## Minimum direct gap, effective electron mass and effective hole mass of crystals of three elements

Using GPAW 26.7.0 with r2SCAN+D3(BJ), the minimum direct gap, effective electron mass and effective hole mass were calculated for 17 crystals of three elements. The table below shows what came out. Before these calculations, the crystal structures had been relaxed with PBEsol. The mean atomic mass is not a result of the calculations. It follows directly from the chemical formula.

| crystal | minimum direct gap (eV) | electron mass (mₑ) | mean atomic mass (u) | hole mass (mₑ) |
|---|---|---|---|---|
| Na6BiP (P-6m2) | 0.4 | 0.07 | 47 | 0.202 |
| ZnHgSe2 (P3m1) | 0.4 | 0.05 | 106 | 0.123 |
| In3AsP2 (Imm2) | 0.7 | 0.05 | 80 | 0.135 |
| GaAgTe2 (I-42d) | 0.8 | 0.08 | 108 | 0.164 |
| CuBiTe2 (Pnma) | 0.8 | 0.30 | 132 | 0.669 |
| CaBe2Sb2 (P-3m1) | 1.3 | 0.33 | 60 | 0.185 |
| ZnGeP2 (I-42d) | 1.6 | 0.36 | 50 | 0.233 |
| Al2InAs3 (I-4m2) | 1.6 | 0.10 | 66 | 0.209 |
| CaBe2P2 (P-3m1) | 1.7 | 0.42 | 24 | 0.274 |
| CaBe2As2 (P-3m1) | 1.8 | 0.39 | 42 | 0.230 |
| Na2CuBr3 (P-3m1) | 2.0 | 0.30 | 58 | 2.178 |
| ZnGeO3 (R3c) | 2.2 | 0.25 | 37 | 2.535 |
| MgZnO2 (P-6m2) | 2.6 | 0.27 | 30 | 1.020 |
| Al3AsP2 (P3m1) | 2.9 | 0.32 | 36 | 0.335 |
| Na2GeO3 (Cmc2_1) | 4.0 | 0.43 | 28 | 3.396 |
| Cs2RbI3 (I4/mmm) | 4.5 | 0.35 | 122 | 1.242 |
| LiAlO2 (R-3m) | 7.5 | 0.52 | 16 | 1.729 |

There is a tendency in the table: where the effective electron mass is larger, the minimum direct gap is usually larger as well. It is a tendency, not a strict law, so some crystals may not follow it. ZnGeP2 does not follow this pattern. Its effective electron mass of 0.36 mₑ is larger than the 0.27 mₑ of MgZnO2, yet its minimum direct gap, 1.6 eV, is smaller than that of MgZnO2 (2.6 eV). Consider the series CaBe2P2 0.42 mₑ, CaBe2As2 0.39 mₑ, CaBe2Sb2 0.33 mₑ. Only one element changes here, each time to the next one down the same group, and the effective electron mass goes down at each step. If we pick out the 3 crystals that contain calcium, their mean effective electron mass comes to 0.38 mₑ. The others have a mean effective electron mass of 0.25 mₑ.